The table below lists the formation energy, Debye temperature and shear modulus of 14 crystals that contain calcium, all calculated with PBE in GPAW 26.7.0.

| crystal | structure | formation energy (eV/atom) | elastic Debye temperature (K) | shear modulus (GPa) |
|---|---|---|---|---|
| CaCdAsI | Pmm2 | -0.7733 | 113 | 4.8 |
| CaGa2Se4 | I-4 | -0.9660 | 172 | 10.4 |
| BaCa2AsP | P4mm | -1.0384 | 179 | 9.3 |
| K2Ca2SbAs | P4mm | -0.8221 | 194 | 10.1 |
| CaPb3Se4 | Pm-3m | -0.9215 | 213 | 27.2 |
| CaCd | CsCl type | -0.3606 | 221 | 18.6 |
| K5Ca2P3 | I4/mmm | -0.5340 | 281 | 14.0 |
| CaCdSn2O6 | R3 | -1.8416 | 404 | 49.5 |
| BaCaHf2O6 | Pmm2 | -3.2606 | 438 | 74.6 |
| BaCaZr2O6 | Pmm2 | -3.2395 | 471 | 62.1 |
| CaMgTi2P4 | P4/mmm | -0.7433 | 496 | 50.5 |
| BaCaSn2O6 | Fm-3m | -2.1049 | 524 | 88.8 |
| Ca6SiCO2 | Fm-3m | -1.0401 | 534 | 50.7 |
| CaSnO3 | cubic perovskite | -2.0632 | 566 | 84.5 |

The shear modulus ranged from 4.8 GPa for CaCdAsI up to 88.8 GPa for BaCaSn2O6. A higher shear modulus tended to go with a higher Debye temperature in this table. CaPb3Se4 and K5Ca2P3 were one exception. Although CaPb3Se4 had the higher shear modulus (27.2 GPa, against 14.0 GPa for K5Ca2P3), its Debye temperature of 213 K was lower than the 281 K of K5Ca2P3. The mean shear modulus was 68.4 GPa among the 6 crystals that contain oxygen and 18.1 GPa among the rest.